Listed below are the density, net spin moment per atom and volume per atom of 8 crystals that contain cobalt, as calculated with TM in VASP.

```
crystal	density (g/cm³)	net moment per atom (μB)	volume per atom (Å³)
TaCo2 (cubic Laves)	13.417	0.2	12.328
NbAlCo2 (Heusler)	7.647	0.5	12.907
FeCo (CsCl type)	8.563	2.3	11.129
CoNi (CsCl type)	9.130	1.2	10.697
MnCo2Si (Heusler)	7.716	1.2	10.808
NbCo2Pt (Heusler)	12.530	0.7	13.446
NbCo2Ir (Heusler)	12.581	0.8	13.298
MnAlCo2 (Heusler)	7.423	1.0	11.172
```

Values of the net spin moment per atom range from 0.2 μB for TaCo2 to 2.3 μB for FeCo. Crystals with a larger volume per atom tend to have a smaller net spin moment per atom. The tendency does not hold for NbCo2Pt and TaCo2. With a volume per atom of 13.446 Å³, NbCo2Pt exceeds TaCo2 (12.328 Å³), but its net spin moment per atom, 0.7 μB, is larger than that of TaCo2, 0.2 μB. Nearly matching volumes per atom (11.129 Å³ and 11.172 Å³) are found for FeCo and MnAlCo2, yet their net spin moments per atom of 2.3 μB and 1.0 μB are clearly distinct.